## A table of product of resistivity and mean free path, Drude plasma energy and density for crystals of two elements

Calculated values of product of resistivity and mean free path, Drude plasma energy and density for 8 crystals of two elements are collected in the table. All calculations used PBE and were run in Quantum ESPRESSO 7.5.

```json
[
  {"crystal": "Ag3Au", "structure": "Cu3Au type", "resistivity × mean free path (×10⁻¹⁶ Ω m²)": 9.7, "Drude plasma energy (eV)": 8.25, "density (g/cm³)": 12.1},
  {"crystal": "Al3Ru2", "structure": "I4/mmm", "resistivity × mean free path (×10⁻¹⁶ Ω m²)": 17.1, "Drude plasma energy (eV)": 4.22, "density (g/cm³)": 6.8},
  {"crystal": "NiCu", "structure": "P4/mmm", "resistivity × mean free path (×10⁻¹⁶ Ω m²)": 6.5, "Drude plasma energy (eV)": 5.71, "density (g/cm³)": 9.0},
  {"crystal": "Pt2Si", "structure": "I4/mmm", "resistivity × mean free path (×10⁻¹⁶ Ω m²)": 11.3, "Drude plasma energy (eV)": 7.03, "density (g/cm³)": 14.7},
  {"crystal": "NiTc", "structure": "P4/mmm", "resistivity × mean free path (×10⁻¹⁶ Ω m²)": 4.7, "Drude plasma energy (eV)": 7.11, "density (g/cm³)": 10.3},
  {"crystal": "YSb", "structure": "rock salt", "resistivity × mean free path (×10⁻¹⁶ Ω m²)": 58.7, "Drude plasma energy (eV)": 2.45, "density (g/cm³)": 5.9},
  {"crystal": "TiAl", "structure": "I4_1/amd", "resistivity × mean free path (×10⁻¹⁶ Ω m²)": 23.2, "Drude plasma energy (eV)": 2.73, "density (g/cm³)": 3.8},
  {"crystal": "MoN", "structure": "WC type", "resistivity × mean free path (×10⁻¹⁶ Ω m²)": 5.6, "Drude plasma energy (eV)": 7.56, "density (g/cm³)": 9.0}
]
```

At the top of the product of resistivity and mean free path scale stands YSb with 58.7 ×10⁻¹⁶ Ω m², at the bottom NiTc with 4.7 ×10⁻¹⁶ Ω m². The Drude plasma energy broadly decreases as the product of resistivity and mean free path increases across the table. The trend does not hold for Ag3Au relative to NiTc. The product of resistivity and mean free path is larger for Ag3Au (9.7 ×10⁻¹⁶ Ω m²) than for NiTc (4.7 ×10⁻¹⁶ Ω m²), while the Drude plasma energy is higher for Ag3Au (8.25 eV) than for NiTc (7.11 eV).

Volumes from PBE tend to be slightly larger than measured ones, so the densities come out slightly too low.